Computed minimum optical phonon frequency, bulk modulus, Young's modulus and volume per atom of crystals of space group C2/m

The table below lists the minimum optical phonon frequency, bulk modulus, Young's modulus and volume per atom of 18 crystals of space group C2/m. I calculated all values with MACE-MPA-0 in MACE 0.3.16.

```
crystal,min. optical phonon at Γ (cm⁻¹),bulk modulus (GPa),Young's modulus (GPa),volume per atom (Å³)
Pb6C5,43.51,71.40,73.5,18.6
Ni3Bi4,58.43,76.34,62.4,21.5
TiZnO3,90.87,110.45,109.4,12.0
TaNb4As5,-25.93,133.75,125.2,18.2
Ba2TiRuO6,-250.60,138.50,164.6,13.8
TiNbAl6,166.41,141.53,241.2,15.5
Mg4ZrHfO8,77.64,141.88,182.6,12.1
Sc2Ga2SiO8,-59.41,147.53,184.8,11.9
YAl4N5,129.50,157.80,249.6,10.3
ZrAl5C6,104.72,162.85,136.3,10.6
MnNi2Pt,96.54,170.65,205.7,12.9
Mn3Ni8Pt,102.20,191.35,260.0,11.9
Fe3Co2,134.34,207.65,240.9,11.7
Sc5AlN6,150.75,209.44,367.0,11.0
Ti3AlN4,156.50,244.22,374.2,9.4
Nb2W5,136.55,322.72,320.6,16.6
Ta5WN6,87.18,400.06,418.9,10.7
TaMo5N6,100.23,402.44,496.5,10.2
```

I find the highest bulk modulus for TaMo5N6, 402.44 GPa, and the lowest for Pb6C5, 71.40 GPa. On the whole, the bulk modulus is higher where the Young's modulus is higher, though not in every case.

The tendency does not hold for TiNbAl6 and ZrAl5C6. The Young's modulus of TiNbAl6 is 241.2 GPa and that of ZrAl5C6 is 136.3 GPa, but the bulk modulus of TiNbAl6, 141.53 GPa, is lower than the 162.85 GPa of ZrAl5C6. If I take the 3 crystals that contain tantalum, their bulk moduli average 312.08 GPa. For the rest of the table the average is 166.29 GPa. Before reading the table, keep in mind that a negative frequency is my way of recording an imaginary one. If a structure shows an imaginary frequency, it is not stable in this form. Calculations of this kind do not show whether all of these crystals can be made, and some of them exist only on paper.